# Ionisation energy and electron affinity of films with (11-20) faces

The table holds 10 films with (11-20) faces. It lists their ionisation energy and electron affinity. SIESTA 5.4.2 was used to compute these with WC. The structures used here come from a relaxation with PBE.

| crystal | crystal structure | film | ionisation energy (eV) | electron affinity (eV) |
|---|---|---|---|---|
| Mg3HgSeS3(11-20) | P3m1 | 8.3 Å | 6.0 | 3.73 |
| GaAlP2(11-20) | R3m | 5.8 Å | 5.4 | 4.97 |
| Li2TaNbO6(11-20) | R-3 | 7.8 Å | 6.9 | 4.27 |
| GeSn2Pb3(11-20) | P3m1 | 7.1 Å | 4.0 | 3.93 |
| ZnAlInO4(11-20) | R3m | 4.9 Å | 5.7 | 4.42 |
| CdZnS2(11-20) | R3m | 8.0 Å | 6.1 | 3.98 |
| AgSnTeSe(11-20) | R3m | 8.4 Å | 5.1 | 4.85 |
| MgZnCdTe3(11-20) | P3m1 | 9.1 Å | 5.5 | 3.61 |
| AlInCdO4(11-20) | R3m | 8.4 Å | 5.8 | 4.78 |
| La2LuYO6(11-20) | P3m1 | 7.6 Å | 4.0 | 0.77 |

The ionisation energy and the electron affinity seem unrelated in this set.